### Mean nearest-neighbour distance, maximum zone-centre phonon frequency without LO shift, bulk modulus and Young's modulus computed for crystals of space group C222

Calculations with PET-OMAD-S in UPET yielded the mean nearest-neighbour distance, maximum zone-centre phonon frequency without LO shift, bulk modulus and Young's modulus of 7 crystals of space group C222, which are listed below.

```
crystal       mean nearest-neighbour distance (Å)  max. phonon at Γ, no LO shift (cm⁻¹)  bulk modulus (GPa)  Young's modulus (GPa)
Ta2NbSi6                                    2.565                                   391              173.27                 300.89
Sc4Cu2AsPSe4                                2.480                                   338               65.79                  23.33
Al6AsP5                                     2.376                                   438               79.89                 106.08
HfTa2Si6                                    2.581                                   385              163.97                 281.72
AlIn4BAs6                                   2.408                                   499               64.02                  79.79
Al8Cu3Pt                                    2.531                                   331              109.91                  87.20
Ga6AsP5                                     2.362                                   368               75.26                 109.43
```

For most of the crystals, a higher bulk modulus goes together with a larger mean nearest-neighbour distance. Not all crystals follow this pattern. The bulk modulus is higher for Al6AsP5 (79.89 GPa) than for Sc4Cu2AsPSe4 (65.79 GPa), whereas the mean nearest-neighbour distance of Al6AsP5 (2.376 Å) is smaller than that of Sc4Cu2AsPSe4 (2.480 Å).